Crystals of three elements: volume per atom and density

This table holds volume per atom and density for 13 crystals of three elements. The values come from PET-OMat-S+D3(BJ) calculations run in UPET. The mean atomic mass is not a result of the calculations. It follows directly from the formula.

```
crystal          structure  volume per atom (Å³)  density (g/cm³)  mean atomic mass (u)
CsScCl4           P4_2/nmc                37.133              2.4                  53.3
Na5LiSb2            P4/mmm                23.954              3.2                  45.7
Rb2MnF6              Fm-3m                17.525              3.6                  37.8
Si5SnN8                 Pm                11.292              3.9                  26.5
RbMgF3    cubic perovskite                13.691              4.0                  33.4
LiMnO2                Pmmn                 9.354              4.2                  23.5
Li7TaO6                 R3                 9.029              4.3                  23.3
CsGeBr3   cubic perovskite                33.995              4.3                  89.1
ZnPbI4                P3m1                35.819              6.0                 130.0
HfTi3O8              I-42m                10.190              6.1                  37.5
ZnCdO2                  Cm                14.235              6.1                  52.4
Mo2Se3S               P2/m                19.164              6.7                  76.8
CoSbS                P2_13                15.971              7.4                  70.9
```

For the volume per atom, the two ends of the table are Li7TaO6 at 9.029 Å³ and CsScCl4 at 37.133 Å³. In most pairs, the crystal with the higher mean atomic mass also has the larger volume per atom. The tendency does not hold for CoSbS and Na5LiSb2. The mean atomic mass of CoSbS is higher, at 70.9 u against 45.7 u, but its volume per atom is smaller: 15.971 Å³ against 23.954 Å³. Likewise, CsGeBr3 has a higher mean atomic mass than CsScCl4 (89.1 u and 53.3 u), but the volume per atom of CsGeBr3 is smaller, at 33.995 Å³ for CsGeBr3 against 37.133 Å³ for CsScCl4. CsScCl4 and ZnCdO2 have nearly the same mean atomic mass (53.3 u and 52.4 u) but clearly different volumes per atom: 37.133 Å³ and 14.235 Å³. For the 4 crystals that contain oxygen, the mean volume per atom is 10.702 Å³. For all other crystals it is 23.172 Å³.